Films that contain rubidium: ionisation energy and band gap

This table holds calculated ionisation energy and band gap for 11 films that contain rubidium. The method was PBEsol, and the program was VASP.

\begin{tabular}{lrrrr}
\hline
crystal & crystal structure & film & ionisation energy (eV) & band gap (eV) \\
\hline
RbTcO4(001) & I4\_1/a & 13.1 Å & 7.5 & 3.56 \\
Rb2TiCl6(111) & Fm-3m & 5.7 Å & 6.7 & 2.29 \\
RbCl(110) & CsCl type & 16.5 Å & 5.5 & 4.36 \\
Cs2RbI3(110) & I4/mmm & 11.3 Å & 5.5 & 3.90 \\
RbAuS(100) & Cmcm & 13.2 Å & 4.3 & 1.85 \\
RbMo3Te3(0001) & P6\_3/m & 9.1 Å & 4.3 & 0.23 \\
RbBSe3(010) & P2\_1/c & 18.4 Å & 3.8 & 1.59 \\
RbAuO2(100) & Cmcm & 9.4 Å & 3.6 & 1.08 \\
Rb2Se(111) & antifluorite & 4.6 Å & 3.1 & 1.74 \\
Rb3Sb(0001) & P6\_3/mmc & 22.3 Å & 2.1 & 0.20 \\
RbO(100) & Immm & 6.2 Å & 2.0 & 0.79 \\
\hline
\end{tabular}

- A larger band gap usually goes with a higher ionisation energy in this table.
- The trend fails for Rb2Se(111) against RbMo3Te3(0001). Band gap: 1.74 eV and 0.23 eV. Ionisation energy: 3.1 eV and 4.3 eV. The ionisation energy of Rb2Se(111) is lower despite the larger band gap.
- The ionisation energy spans from 2.0 eV for RbO(100) to 7.5 eV for RbTcO4(001).